Crystals that contain zinc: effective electron mass, band gap and effective hole mass

Below are effective electron mass, band gap and effective hole mass for 9 crystals that contain zinc. These are calculated values, obtained with MS2 in VASP 6.6.1.

```
crystal   structure  electron mass (mₑ)  band gap (eV)  hole mass (mₑ)
ZnS             R3m                0.19          2.587           0.430
ZnCdTe2       P-4m2                0.09          1.167           0.198
ZnSe            R3m                0.12          1.725           0.316
MgZnO2       P4/mmm                0.23          1.664           0.740
ZnCdSe2       P-4m2                0.10          1.145           0.237
InGaZnO4        R3m                0.19          1.326           1.061
ZnTe            R3m                0.11          1.607           0.254
ZnSiN2          R3m                0.23          0.890           0.598
CdZnS2        P-4m2                0.17          1.786           0.368
```

ZnS and ZnSiN2 mark the two ends of the band gap range. The value is 2.587 eV for ZnS and 0.890 eV for ZnSiN2. Knowing the effective hole mass of a crystal here says little about its band gap. Consider ZnS 2.587 eV, ZnSe 1.725 eV, ZnTe 1.607 eV. Only one element differs, moving down a group, and the band gap falls throughout.